**Computed density of states near the Fermi level and work function for a set of films with (001) faces that contain silicon**

For 6 films with (001) faces that contain silicon, the table reports density of states near the Fermi level and work function as obtained from calculations with r2SCAN+SOC. These calculations were carried out in the unnamed plane-wave code. The atomic positions and cell shapes had been optimised with PBEsol in advance.

| crystal | crystal structure | film | DOS within 0.2 eV of the Fermi level (states/eV per atom) | work function (eV) |
|---|---|---|---|---|
| WSi2(001) | I4/mmm | 3.9 Å | 0.90 | 4.569 |
| TiNi2Si3(001) | – | 8 Å, Ti at the surface | 0.74 | 3.772 |
| NiSi(001) | – | 8 Å, Ni at the surface | 0.40 | 4.432 |
| Ni2PdSi3(001) | – | 8 Å, Pd at the surface | 0.39 | 4.658 |
| Ni2PtSi3(001) | – | 8 Å, Pt at the surface | 0.34 | 4.763 |
| PtIrSi2(001) | P2_1/m | 12.1 Å | 0.28 | 4.735 |

Crystals with a larger work function tend to have a lower density of states near the Fermi level. One exception concerns WSi2(001) and TiNi2Si3(001). Of the two, WSi2(001) has the larger work function, at 4.569 eV compared with 3.772 eV. Its density of states near the Fermi level of 0.90 states/eV per atom is nevertheless higher than the 0.74 states/eV per atom found for TiNi2Si3(001). The density of states near the Fermi level ranges from 0.28 states/eV per atom for PtIrSi2(001) to 0.90 states/eV per atom for WSi2(001).